This screening covered 10 crystals of two elements. Their density, mean nearest-neighbour distance and density of states near the Fermi level were computed with rev-vdW-DF2 in Quantum ESPRESSO and are collected in the table.

| crystal | density (g/cm³) | mean nearest-neighbour distance (Å) | DOS within 0.2 eV of the Fermi level (states/eV per atom) |
|---|---|---|---|
| HgI (rock salt) | 8.1 | 3.23 | 0.63 |
| YCl (CsCl type) | 5.1 | 2.98 | 0.44 |
| YCl (R-3m) | 3.8 | 2.76 | 1.66 |
| SnS2 (P6_3/mmc) | 4.5 | 2.64 | 0.25 |
| HgF (rock salt) | 10.2 | 2.61 | 0.46 |
| TiSe2 (CdI2 type) | 5.3 | 2.55 | 0.31 |
| HBr (rock salt) | 4.7 | 2.43 | 0.44 |
| ScN (rock salt) | 4.3 | 2.25 | 0.02 |
| NbC (rock salt) | 7.8 | 2.24 | 0.37 |
| VN (rock salt) | 6.3 | 2.05 | 0.85 |

No clear relation between density of states near the Fermi level and mean nearest-neighbour distance shows up in this table.